Bulk modulus, elastic constant C33 and Young's modulus of crystals that contain cobalt, calculated values

This entry collects the bulk modulus, elastic constant C33 and Young's modulus of 16 crystals that contain cobalt. The values are results of MACE-MPA-0 calculations performed with MACE 0.3.16.

| crystal | structure | bulk modulus (GPa) | C33 (GPa) | Young's modulus (GPa) |
|---|---|---|---|---|
| LaCo2SiGe | I4mm | 109.54 | 164.8 | 167.0 |
| Al2CoCu | P3m1 | 124.31 | 221.8 | 121.8 |
| Al4CoPt | I422 | 130.64 | 227.3 | 135.6 |
| Al3CoCu | P3m1 | 135.16 | 295.0 | 200.7 |
| MnFe3Co2 | P-3m1 | 167.14 | 356.8 | 219.9 |
| Fe2Co2NiPd | P4/mmm | 167.50 | 202.1 | 146.5 |
| Zr3Co3SiGe2 | P-6 | 167.99 | 250.7 | 208.0 |
| CoNi2RuSi8 | R-3m | 168.13 | 260.0 | 108.9 |
| ZnFeCo2 | P4/mmm | 168.68 | 216.6 | 218.7 |
| AlCoRuSn | P4mm | 173.20 | 264.8 | 210.2 |
| Al5CoRu4 | P4/mmm | 189.11 | 353.6 | 293.7 |
| TiAlCoRh | P4mm | 189.87 | 281.1 | 203.0 |
| Co2NiSi2 | P3m1 | 192.63 | 350.7 | 187.2 |
| TiZnCo6C2 | P4/mmm | 212.46 | 380.1 | 239.2 |
| Fe6CoPt5 | P4/mmm | 216.75 | 300.7 | 238.0 |
| Co6PtRuC2 | P4/mmm | 235.78 | 430.8 | 279.2 |

As a rule, the elastic constant C33 and the Young's modulus rise together in this table, although individual crystals may depart from this. The tendency does not hold for Co2NiSi2 and ZnFeCo2. With an elastic constant C33 of 350.7 GPa, Co2NiSi2 lies above ZnFeCo2 at 216.6 GPa, yet the Young's modulus of Co2NiSi2 is lower, with 187.2 GPa against 218.7 GPa.